# Calculated substitution energy and density of states near the Fermi level of point defects in crystals that contain nitrogen

The following table gives the substitution energy and density of states near the Fermi level for 8 point defects in crystals that contain nitrogen. Every entry is the result of a PBEsol calculation performed with the unnamed plane-wave code.

| crystal | crystal structure | defect | substitution energy (eV) | DOS within 0.4 eV of the Fermi level (states/eV per atom) |
|---|---|---|---|---|
| TiTaNb2N4 | P3m1 | Bi-doped, cell of 32 atoms | 7.16 | 0.3 |
| TaMoCN | P-6m2 | O-doped, cell of 32 atoms | −1.30 | 0.5 |
| TiNb2N3 | Cmcm | Hf-doped, cell of 24 atoms | 0.12 | 0.4 |
| HfTi2N3 | P-3m1 | C-doped, cell of 24 atoms | 1.66 | 0.3 |
| TaNbN2 | P-6 | B-doped, cell of 36 atoms | 2.85 | 0.1 |
| ZrHfN | Pmn2_1 | O-doped, cell of 24 atoms | −1.44 | 0.5 |
| ZrTaNb2N4 | P3m1 | Sb-doped, cell of 32 atoms | 6.15 | 0.3 |
| Y4TaN5 | I4 | As-doped, cell of 40 atoms | 3.46 | 0.2 |

On the whole, crystals with a higher substitution energy have a lower density of states near the Fermi level, although there are exceptions. A counterexample: Bi-doped TiTaNb2N4 (substitution energy 7.16 eV, density of states near the Fermi level 0.3 states/eV per atom) and B-doped TaNbN2 (substitution energy 2.85 eV, density of states near the Fermi level 0.1 states/eV per atom). The substitution energy of Bi-doped TiTaNb2N4 is higher, yet its density of states near the Fermi level is higher.